This page collects the band gaps of 16 crystals that contain indium, as calculated with WC in GPAW 26.7.0. For the structures, we used geometries relaxed with PBE. The column for mean atomic mass is derived from the formula alone and is not a calculated result.

| crystal | mean atomic mass (u) | band gap (eV) |
|---|---|---|
| AlInFe2Cu2 (P-6m2) | 63 | 0.000 |
| LaNbInC (P6_3mc) | 90 | 0.000 |
| In2CdGe2 (I4_1/amd) | 97 | 0.000 |
| In4As2PN (P1) | 82 | 0.000 |
| Sc3AlInN5 (C2/m) | 35 | 1.074 |
| In2SiGeO7 (Cm) | 40 | 2.101 |
| Sc2InN3 (C2/m) | 41 | 1.423 |
| Al3In3As4P2 (C222) | 66 | 0.691 |
| GaInBiAs (R3m) | 117 | 0.000 |
| GaInSbAs3 (P3m1) | 89 | 0.000 |
| AlGa2In3AsP5 (P1) | 62 | 0.621 |
| ScInCu2O4 (P2/m) | 44 | 1.213 |
| Ga2InN3 (R3) | 49 | 0.679 |
| Sc4AlInN6 (Pmmm) | 34 | 0.789 |
| AlIn3P4 (Pmm2) | 62 | 0.842 |
| In2PN (P3m1) | 69 | 0.000 |

A larger band gap tends to go with a lower mean atomic mass, although not in every case. Comparing Sc2InN3 and Sc4AlInN6 shows an exception. The band gap is larger for Sc2InN3 (1.423 eV) than for Sc4AlInN6 (0.789 eV). The mean atomic mass, however, is higher for Sc2InN3 (41 u) than for Sc4AlInN6 (34 u). Calculations with WC generally underestimate band gaps compared with measurement.